**The density and density of states near the Fermi level of crystals that contain selenium**

Here the calculated density and density of states near the Fermi level are shown for 8 crystals that contain selenium. The values come from rev-vdW-DF2 calculations carried out in VASP 6.6.1. The mean atomic mass follows from the formula of each crystal, so it is known before any calculation is run.

| crystal | mean atomic mass (u) | density (g/cm³) | DOS within 0.2 eV of the Fermi level (states/eV per atom) |
|---|---|---|---|
| Zn2SeS (Amm2) | 60.45 | 5.009 | 0.16 |
| TiSe (NiAs type) | 63.42 | 6.191 | 0.62 |
| MnFeSe2 (P-4m2) | 67.18 | 6.162 | 0.86 |
| Nb2PdSe3S3 (Cm) | 69.48 | 5.633 | 0.19 |
| Zr2VSe6 (P-3m1) | 78.58 | 5.612 | 0.35 |
| WSnSe2S2 (P2/m) | 87.44 | 6.455 | 0.40 |
| Ge2Pb2Se3S3 (C2/m) | 89.28 | 6.057 | 0.42 |
| CrTl2Ni3Se4 (P-4m2) | 95.27 | 7.721 | 0.95 |

At 0.95 states/eV per atom, the density of states near the Fermi level of CrTl2Ni3Se4 is the highest in this set, while Zn2SeS has the lowest density of states near the Fermi level, 0.16 states/eV per atom. As a general tendency, the density of states near the Fermi level and the density rise together: crystals whose density of states near the Fermi level is higher usually have a higher density. WSnSe2S2 and MnFeSe2 are one counterexample. The density of states near the Fermi level of MnFeSe2 (0.86 states/eV per atom) is higher than that of WSnSe2S2 (0.40 states/eV per atom), but the density of MnFeSe2 (6.162 g/cm³) is lower than that of WSnSe2S2 (6.455 g/cm³). Among the crystals, 4 contain sulfur. Their mean density of states near the Fermi level is 0.29 states/eV per atom, compared with 0.69 states/eV per atom for the remaining ones.